The table gives density, mean nearest-neighbour distance and lattice parameter b for 6 crystals of space group C2/m that contain rhodium, calculated with PET-MAD-S 1.6 in UPET. The mean atomic mass column follows directly from each formula.

| crystal | density (g/cm³) | mean atomic mass (u) | mean nearest-neighbour distance (Å) | b (Å) |
|---|---|---|---|---|
| RhRu | 12.486 | 102.0 | 2.6492 | 2.6648 |
| Pd2Rh | 12.058 | 105.2 | 2.6876 | 2.7379 |
| Al2CuRh | 6.743 | 55.1 | 2.5564 | 2.8901 |
| AlRh | 7.880 | 64.9 | 2.5467 | 2.9093 |
| Sr4RhSbO8 | 5.832 | 50.2 | 2.1260 | 4.0067 |
| Rh3Te4 | 8.671 | 117.0 | 2.6618 | 4.0240 |

Mean nearest-neighbour distance ranges from 2.1260 Å for Sr4RhSbO8 to 2.6876 Å for Pd2Rh. Crystals with a larger mean nearest-neighbour distance mostly have a higher mean atomic mass as well. An exception is Pd2Rh. Its mean nearest-neighbour distance, 2.6876 Å, is larger than that of Rh3Te4, 2.6618 Å, but its mean atomic mass, 105.2 u, is lower than the 117.0 u of Rh3Te4.